**Results for crystals of three elements: mean nearest-neighbour distance and density**

We calculated the mean nearest-neighbour distance and density of 15 crystals of three elements with PET-MAD-S 1.6 in UPET 0.3.1. The table reports the results. The mean atomic mass in the table comes from the chemical formula, not from the calculations.

| crystal | structure | mean nearest-neighbour distance (Å) | mean atomic mass (u) | density (g/cm³) |
|---|---|---|---|---|
| TlAuPd2 | Heusler | 2.8259 | 154 | 14.7 |
| Ta3WC2 | P3m1 | 2.1659 | 125 | 15.5 |
| CaHfTe3 | Pnma | 2.9334 | 120 | 6.4 |
| Hf2SeS | Imm2 | 2.6428 | 117 | 10.7 |
| GaIn3Sb4 | R3m | 2.7685 | 113 | 5.6 |
| Cu3AuSn4 | C2 | 2.6009 | 108 | 9.0 |
| Cd2AsI | R3m | 2.6711 | 107 | 5.3 |
| GaIn5As6 | Cm | 2.5639 | 91 | 5.5 |
| W3Si5Ge | Fmm2 | 2.5934 | 85 | 10.4 |
| TaWSi4 | F222 | 2.5584 | 80 | 9.6 |
| CdRuP2 | R3m | 2.3065 | 69 | 5.5 |
| SrSnN2 | P4/nmm | 2.1729 | 59 | 5.9 |
| ZrNbN2 | Imma | 2.2519 | 53 | 7.7 |
| B4SbAs3 | P-43m | 2.1131 | 49 | 5.5 |
| Si3SnO8 | C2/m | 1.8009 | 28 | 5.2 |

On the whole, the crystals with the larger mean nearest-neighbour distance are also those with the higher mean atomic mass. The tendency does not hold for W3Si5Ge and Ta3WC2. Although the mean nearest-neighbour distance is larger for W3Si5Ge, at 2.5934 Å compared with 2.1659 Å, its mean atomic mass of 85 u is lower than the 125 u of Ta3WC2.